# Maximum atomic spin moment and maximum gap near the Fermi level across point defects in crystals that contain sulfur

This section reports the maximum atomic spin moment and maximum gap near the Fermi level of 6 point defects in crystals that contain sulfur. The values were computed at the LDA level using CP2K.

| crystal | crystal structure | defect | max. spin moment of an atom (μB) | max. gap near the Fermi level (eV) |
|---|---|---|---|---|
| ZnIn2S4 | – | S vacancy (next to 3 Zn), sheet, cell of 27 atoms | 0.00 | 1.13 |
| MgZn2S3 | P3m1 | Zn vacancy (site 2 of 2), cell of 23 atoms | 0.00 | 2.17 |
| ZnAlInS4 | I-4 | Ge-doped, cell of 35 atoms | 0.20 | 1.43 |
| AlPS4 | P-42c | Sn-doped, cell of 24 atoms | 0.24 | 1.10 |
| ZnS | zinc blende | In-doped, cell of 32 atoms | 0.39 | 1.62 |
| BiSBr | Pnma | Se-doped, cell of 24 atoms | 0.70 | 1.14 |

The maximum gap near the Fermi level ranges from 1.10 eV for Sn-doped AlPS4 to 2.17 eV for the Zn vacancy in MgZn2S3. No clear trend connects the maximum atomic spin moment with the maximum gap near the Fermi level here.